The following table gives the elastic constant C12 and entropy at 298 K of 8 crystals of space group P6/mmm that contain boron. Every value in it was calculated with PET-OMAD-S in UPET.

| crystal | C12 (GPa) | entropy at 298 K (J/(K·mol of atoms)) |
|---|---|---|
| HfTa3B8 | 102.14 | 15.72 |
| TiB2 | 61.73 | 9.22 |
| YZr3B8 | 53.17 | 13.09 |
| TaB2 | 123.12 | 16.19 |
| VB2 | 128.04 | 10.66 |
| HfTi3B8 | 41.11 | 10.87 |
| NbB2 | 99.28 | 13.56 |
| Hf3TiB8 | 49.17 | 13.82 |

I can make out no clear relation between elastic constant C12 and entropy at 298 K in this table. The entropy at 298 K ranges from 9.22 J/(K·mol of atoms) for TiB2 up to 16.19 J/(K·mol of atoms) for TaB2. Splitting the table into the 3 crystals that contain titanium and the rest, I find mean values of entropy at 298 K of 11.30 J/(K·mol of atoms) and 13.84 J/(K·mol of atoms). Consider VB2 10.66 J/(K·mol of atoms), NbB2 13.56 J/(K·mol of atoms), TaB2 16.19 J/(K·mol of atoms). Each step replaces an element by the next one down the same group, and each step raises the entropy at 298 K.